## Density of states near the Fermi level and maximum atomic spin moment computed for point defects in crystals that contain chromium

Listed below are 14 point defects in crystals that contain chromium with their density of states near the Fermi level and maximum atomic spin moment, as calculated with r2SCAN in the unnamed code. Structural relaxation had been carried out earlier with a different method, PBE.

| crystal | crystal structure | defect | DOS within 0.4 eV of the Fermi level (states/eV per atom) | max. spin moment of an atom (μB) |
|---|---|---|---|---|
| Zr2CrB2 | P4/mbm | Hf-doped, cell of 30 atoms | 0.57 | 1.96 |
| Ti4CrFe2Ni | R3m | Cr-on-Ni antisite, cell of 32 atoms | 0.74 | 1.86 |
| HfTaCr4N6 | P3m1 | Hf-on-Ta antisite, cell of 48 atoms | 0.36 | 2.08 |
| LaCrSb3 | Pbcm | 12.5% V | 0.46 | 3.10 |
| CrMo3N4 | P-3m1 | O interstitial, cell of 33 atoms | 0.39 | 2.25 |
| CrNiAs | P-62m | Ga-doped, cell of 27 atoms | 0.42 | 3.29 |
| CrMoCN | P3m1 | Sb-doped, cell of 36 atoms | 0.49 | 1.74 |
| CrNiTe2 | P-3m1 | 16.7% Sb | 0.68 | 3.31 |
| ZrHfCrN3 | P3m1 | N vacancy (next to 3 Cr and 3 Hf), cell of 35 atoms | 0.28 | 2.13 |
| CrMo7N8 | Cm | F-doped, cell of 32 atoms | 0.36 | 1.93 |
| NbCrW2P2 | P4mm | Mn-doped, cell of 24 atoms | 0.49 | 2.28 |
| TaCrMoC3 | P3m1 | 25% V, +1% biaxial strain in the (0001) plane | 0.40 | 2.04 |
| Cr3MoO8 | Pm | 12.5% N | 0.23 | 2.14 |
| Ti3Cr2N5 | R-3m | 20% C | 0.25 | 2.35 |

The density of states near the Fermi level ranged from 0.23 states/eV per atom for Cr3MoO8 with 12.5% N to 0.74 states/eV per atom for the Cr-on-Ni antisite in Ti4CrFe2Ni. Between the density of states near the Fermi level and the maximum atomic spin moment, the table revealed no consistent tendency. A mean density of states near the Fermi level of 0.61 states/eV per atom was found for the 3 crystals that contain nickel, compared with 0.39 states/eV per atom for the remainder.